Each of the 7 crystals of space group Pmc2_1 that contain nitrogen below is given with its lattice parameter c, density and volume per atom. These were calculated with PET-OMat-S in UPET.

| crystal | c (Å) | density (g/cm³) | volume per atom (Å³) |
|---|---|---|---|
| AlBPN | 5.02 | 2.94 | 11.697 |
| AlGaPN | 5.75 | 3.82 | 15.400 |
| AlGaSbN | 6.49 | 5.18 | 18.641 |
| AlGaAsN | 5.87 | 4.65 | 16.559 |
| YGaN2 | 5.28 | 5.25 | 14.755 |
| Al2PN | 5.64 | 2.74 | 14.998 |
| AlBN2 | 4.58 | 3.34 | 8.184 |

Of these crystals, AlGaSbN has the largest volume per atom, at 18.641 Å³. AlBN2 has the smallest volume per atom, at 8.184 Å³. Sorted by volume per atom, the crystals fall in exactly the same order as sorted by lattice parameter c.

The 4 crystals that contain gallium have a mean volume per atom of 16.339 Å³. The rest average 11.626 Å³. Along AlGaPN 15.400 Å³, AlGaAsN 16.559 Å³, AlGaSbN 18.641 Å³, one element is replaced by the next one down its group. The volume per atom goes up each time. Calculations of this kind do not show whether all of these crystals can be made. Some exist only on paper.